This table covers 16 crystals of space group P2. Its columns hold the volume per atom and lattice parameter c, which we obtain from rev-vdW-DF2 calculations in CP2K.

| crystal | volume per atom (Å³) | c (Å) |
|---|---|---|
| NbVMoSi6 | 13.77 | 4.693 |
| HfTiNb2Si8 | 15.03 | 4.989 |
| HfTiTa2Si8 | 14.89 | 4.981 |
| TiNbVSi6 | 13.95 | 4.718 |
| TaNbVSi6 | 14.14 | 4.759 |
| GeSn3O8 | 11.73 | 5.215 |
| ZrHfCl8 | 27.11 | 6.286 |
| ZrTi2SnS8 | 21.01 | 6.146 |
| HfTa2Si2Ge4 | 16.38 | 4.990 |
| ZrTa2SnS8 | 22.05 | 6.276 |
| NbVWSi6 | 13.76 | 4.694 |
| Ge3SnO8 | 10.29 | 4.977 |
| HfTiMo2Si8 | 14.44 | 4.922 |
| ZrMo2SnS8 | 20.45 | 5.924 |
| ZrPt2SnS8 | 21.28 | 6.192 |
| HfNbVSi6 | 14.64 | 4.809 |

Where the lattice parameter c is larger, the volume per atom tends to be larger too. GeSn3O8 and HfNbVSi6 break the tendency. The lattice parameter c is larger for GeSn3O8 (5.215 Å, against 4.809 Å), while the volume per atom is smaller for GeSn3O8 (11.73 Å³, against 14.64 Å³). Compare also Ge3SnO8 and TiNbVSi6: the lattice parameter c is 4.977 Å for Ge3SnO8 and 4.718 Å for TiNbVSi6, so Ge3SnO8 has the larger lattice parameter c. The volume per atom, however, is smaller for Ge3SnO8 (10.29 Å³) than for TiNbVSi6 (13.95 Å³). If we take the 5 crystals that contain zirconium, their volume per atom averages 22.38 Å³. The rest average 13.91 Å³. The volume per atom is largest for ZrHfCl8 and smallest for Ge3SnO8: 27.11 Å³ against 10.29 Å³.

We cannot tell from such calculations whether every crystal here can be made. A few of them exist only on paper.